This page collects calculated phonon-limited resistivity at 300 K, formation energy and electron mean free path at 300 K for 14 crystals of space group Im-3m. The calculations used r2SCAN as implemented in the unnamed code.

| crystal | resistivity from phonons at 300 K (μΩ cm) | formation energy (eV/atom) | electron mean free path at 300 K (nm) |
|---|---|---|---|
| V7Pt | 22 | -0.2471 | 6.1 |
| V7Rh | 38 | -0.1951 | 2.6 |
| V7Ru | 36 | -0.1849 | 1.8 |
| Ta3Mo5 | 5 | -0.1651 | 18.8 |
| V3Mo5 | 5 | -0.1224 | 14.9 |
| Ta3W5 | 4 | -0.0994 | 22.3 |
| V3W5 | 5 | -0.0891 | 18.1 |
| Ti3Mo5 | 24 | -0.0669 | 2.5 |
| TiW7 | 6 | -0.0565 | 24.4 |
| TaW7 | 4 | -0.0546 | 24.5 |
| Nb3W5 | 4 | -0.0538 | 22.3 |
| W3Mo5 | 6 | -0.0014 | 13.8 |
| Ti3W5 | 18 | 0.0389 | 3.3 |
| V7Cu | 56 | 0.0511 | 1.5 |

Knowing the formation energy of a crystal in this table says little about its phonon-limited resistivity at 300 K. In the series V3W5 -0.0891 eV/atom, Nb3W5 -0.0538 eV/atom, Ta3W5 -0.0994 eV/atom, the formation energy does not change in one direction only. The formation energy is highest for V7Cu and lowest for V7Pt, with values of 0.0511 eV/atom and -0.2471 eV/atom.